Calculations with LDA in GPAW 26.7.0 were carried out for 15 crystals that contain phosphorus, and the resulting elastic constant C13 and Poisson's ratio are collected below.

\begin{tabular}{lrr}
\hline
crystal & C13 (GPa) & Poisson's ratio \\
\hline
Al2BAs2P (I-4m2) & 68 & 0.2576 \\
AlGa2AsP2 (I-4m2) & 64 & 0.2647 \\
InBPN (P3m1) & 60 & 0.2631 \\
Al2InAs2P (I-4m2) & 58 & 0.2854 \\
AlGa2SbP2 (I-4m2) & 57 & 0.2681 \\
AlP (wurtzite) & 48 & 0.2842 \\
GaAlP2 (P3m1) & 46 & 0.2742 \\
GaP (wurtzite) & 43 & 0.2617 \\
Al3SbP2 (P3m1) & 41 & 0.2754 \\
BPSe4 (I-4) & 34 & 0.2457 \\
NaCaP (P-62m) & 26 & 0.2105 \\
Ba2PI (R-3m) & 23 & 0.2758 \\
KSnP (P6\_3mc) & 19 & 0.2404 \\
CsMg4As2P (P4/mmm) & 14 & 0.2177 \\
NaCdP (P6\_3mc) & 7 & 0.2883 \\
\hline
\end{tabular}

The highest Poisson's ratio in the table is found for NaCdP (0.2883), the lowest for NaCaP (0.2105). For the crystals listed, the elastic constant C13 shows no clear dependence on the Poisson's ratio. Nearly equal values of the Poisson's ratio are found for Al2InAs2P and NaCdP (0.2854, 0.2883), but the elastic constant C13 is clearly different (58 GPa against 7 GPa). A mean Poisson's ratio of 0.2728 is obtained for the 7 crystals that contain aluminium, compared with 0.2504 for the rest.